**Calculated Fermi velocity, mean nearest-neighbour distance and degree of spin polarisation near the Fermi level of crystals that contain copper**

Calculated values of the Fermi velocity, mean nearest-neighbour distance and degree of spin polarisation near the Fermi level are given below for 14 crystals that contain copper. They were obtained with PBEsol, using GPAW.

| crystal | structure | mean Fermi velocity (×10⁵ m/s) | mean nearest-neighbour distance (Å) | degree of spin polarisation (%) |
|---|---|---|---|---|
| CoCu | Cmmm | 3.22 | 2.409 | 65.98 |
| Ni3Cu | P-6m2 | 2.13 | 2.454 | 74.71 |
| Co2NiCu | Pmm2 | 2.61 | 2.454 | 69.41 |
| CoCu3 | Pmmm | 3.07 | 2.461 | 62.51 |
| Co3Cu | I4/mmm | 2.47 | 2.475 | 74.34 |
| CoNiCuIr | P3m1 | 2.84 | 2.478 | 32.80 |
| CoCu2 | CdI2 type | 3.87 | 2.482 | 55.15 |
| AlCoCuIr | P3m1 | 2.33 | 2.498 | 3.14 |
| CoCu2Pt | P4mm | 3.61 | 2.514 | 41.27 |
| Ti2CoCu | P4mm | 2.07 | 2.521 | 23.52 |
| InFeCuMo | P4mm | 2.94 | 2.539 | 10.41 |
| CuRh | CsCl type | 3.14 | 2.546 | 19.78 |
| FeCuPt2 | P4/mmm | 3.57 | 2.638 | 59.79 |
| LaMnCu2 | P4/mmm | 4.16 | 2.692 | 20.65 |

In general, a higher degree of spin polarisation near the Fermi level is accompanied by a smaller mean nearest-neighbour distance, although the relation is not strict. The tendency does not hold for FeCuPt2 and AlCoCuIr. Here FeCuPt2 has the higher degree of spin polarisation near the Fermi level (59.79 %, against 3.14 % for AlCoCuIr), but its mean nearest-neighbour distance, 2.638 Å, is larger than the 2.498 Å found for AlCoCuIr. The degree of spin polarisation near the Fermi level ranges from 3.14 % for AlCoCuIr to 74.71 % for Ni3Cu.